Computed values of volume per atom, formation energy and net spin moment per atom for crystals that contain chromium

The volume per atom, formation energy and net spin moment per atom of 11 crystals that contain chromium were obtained from PBE+U calculations run in VASP 6.6.1, and the results are tabulated here. No calculation was needed for the mean atomic mass, which followed from the formula.

| crystal | volume per atom (Å³) | formation energy (eV/atom) | mean atomic mass (u) | net moment per atom (μB) |
|---|---|---|---|---|
| BaCr4O8 (R-3) | 13.4 | -2.35 | 36.41 | 0.769 |
| CaCr2F8 (I422) | 13.0 | -3.15 | 26.91 | 0.545 |
| Cr4Bi2O11 (C2/m) | 11.9 | -1.87 | 47.17 | 0.471 |
| CrTlAgO3 (Pnma) | 14.3 | -1.29 | 68.71 | 0.452 |
| NaLaCrO4 (P4/nmm) | 13.1 | -2.68 | 39.70 | 0.286 |
| Cr5AlFe6O16 (Cm) | 11.0 | -2.14 | 31.36 | 0.036 |
| RbK5Cr2O7 (Pc) | 19.7 | -1.92 | 33.13 | 0.000 |
| CsCrS2O8 (P321) | 16.9 | -2.10 | 31.42 | 0.000 |
| Ba3CrPtO6 (C2/c) | 16.2 | -2.39 | 68.64 | 0.000 |
| CsRbCrO3 (Cmce) | 21.5 | -1.96 | 53.06 | 0.000 |
| RbKCr2F8 (Pmmn) | 15.4 | -3.10 | 31.71 | 0.000 |

The 3 crystals that contain rubidium had a mean net spin moment per atom of 0.000 μB, the others one of 0.320 μB. Where the volume per atom was larger, the net spin moment per atom was usually smaller. BaCr4O8 and Cr5AlFe6O16 went against this. With a volume per atom of 13.4 Å³, BaCr4O8 exceeded Cr5AlFe6O16, at 11.0 Å³, yet the net spin moment per atom of BaCr4O8 was 0.769 μB and thus larger than the 0.036 μB of Cr5AlFe6O16.